Density, lattice parameter c and mean nearest-neighbour distance of crystals of the WC type

The following table gives calculated density, lattice parameter c and mean nearest-neighbour distance for 10 crystals of the WC type. The calculations used revPBE and were carried out in SIESTA.

| crystal | density (g/cm³) | c (Å) | mean nearest-neighbour distance (Å) |
|---|---|---|---|
| CdAg | 9.1 | 4.8405 | 3.0094 |
| ZnCd | 7.6 | 4.8915 | 3.0041 |
| CdAu | 12.8 | 4.6950 | 2.9652 |
| CdPd | 9.9 | 4.4708 | 2.8566 |
| MoGe | 8.5 | 3.6694 | 2.6103 |
| TaP | 10.9 | 3.3409 | 2.5488 |
| MoP | 7.2 | 3.2076 | 2.4710 |
| TaC | 13.7 | 2.8820 | 2.2817 |
| NbN | 8.0 | 2.8958 | 2.2458 |
| WC | 15.3 | 2.8555 | 2.2146 |

The mean nearest-neighbour distance spans a range from 2.2146 Å for WC up to 3.0094 Å for CdAg. The table shows a positive tendency between mean nearest-neighbour distance and lattice parameter c. A larger mean nearest-neighbour distance mostly comes with a larger lattice parameter c. CdAg and ZnCd go against this tendency. The mean nearest-neighbour distance of CdAg (3.0094 Å) is larger than that of ZnCd (3.0041 Å), yet its lattice parameter c (4.8405 Å) is smaller than the lattice parameter c of ZnCd (4.8915 Å). Be aware that revPBE usually overestimates volumes a little, so the densities come out slightly low.